### Calculated formation energy, maximum atomic spin moment and volume per atom of crystals of space group Pc

This table gives calculated values of formation energy, maximum atomic spin moment and volume per atom for 10 crystals of space group Pc. The calculations were done with PBE+U in VASP 6.6.1. The mean atomic mass in the table is not a result of the calculations. It follows directly from the chemical formula. Calculations of this kind do not tell us whether all of these crystals can actually be made, and some exist only on paper.

| crystal | formation energy (eV/atom) | max. spin moment of an atom (μB) | volume per atom (Å³) | mean atomic mass (u) |
|---|---|---|---|---|
| Co3RhO6 | −1.24 | 2.43 | 10.08 | 37.6 |
| MnFeHgO4 | −1.43 | 4.26 | 12.26 | 53.6 |
| Na2VNi3O8 | −1.53 | 1.24 | 11.87 | 28.6 |
| NiAg2SiO4 | −1.58 | 1.80 | 13.31 | 45.8 |
| MnAu2SiO4 | −1.68 | 4.61 | 15.65 | 67.6 |
| NaCoGe3O8 | −1.94 | 3.05 | 15.33 | 32.9 |
| Mn2AsPO8 | −2.03 | 3.94 | 16.43 | 28.6 |
| Rb2K4V2O7 | −2.11 | 0.93 | 20.16 | 36.1 |
| Mg3CrB2O8 | −2.82 | 2.23 | 9.75 | 19.6 |
| VAl3O6 | −3.17 | 1.90 | 9.26 | 22.8 |

As a rule, crystals with a higher mean atomic mass also have a higher formation energy, though there are exceptions. Compare MnAu2SiO4 with Co3RhO6. Although MnAu2SiO4 has the higher mean atomic mass of the two (67.6 u and 37.6 u), its formation energy of −1.68 eV/atom is lower than the −1.24 eV/atom of Co3RhO6.